In this section we turn to 12 crystals of space group I4/mmm that contain ruthenium, whose density of states near the Fermi level, Young's modulus and Poisson's ratio were calculated with PBEsol using the unnamed plane-wave code and are set out in the table below.

```
crystal,DOS within 0.2 eV of the Fermi level (states/eV per atom),Young's modulus (GPa),Poisson's ratio
Zr3RuN4,0.380,300.4,0.318
ThRu2Ge2,0.492,196.7,0.306
ThRu2Si2,0.494,237.5,0.281
ThRu2Sn2,0.511,81.6,0.404
Ta2CuRu,0.706,166.6,0.381
Nb2CuRu,0.766,132.1,0.399
CuRuW2,0.816,268.0,0.346
NbRu2,0.828,204.7,0.372
V7Ru,1.077,167.2,0.373
Ru8W,1.100,465.6,0.271
NiCu2Ru,1.182,180.9,0.359
AgRu3,1.280,340.7,0.293
```

The Young's modulus and the density of states near the Fermi level of these crystals do not appear to be related in any clear way. The series ThRu2Si2 0.494 states/eV per atom, ThRu2Ge2 0.492 states/eV per atom, ThRu2Sn2 0.511 states/eV per atom differs only in one element, taken from successively lower rows of the same group, yet the density of states near the Fermi level follows no steady course. A mean density of states near the Fermi level of 0.499 states/eV per atom is found for the 3 crystals that contain thorium, and of 0.904 states/eV per atom for the rest. The densities of states near the Fermi level range from 0.380 states/eV per atom for Zr3RuN4 up to 1.280 states/eV per atom for AgRu3.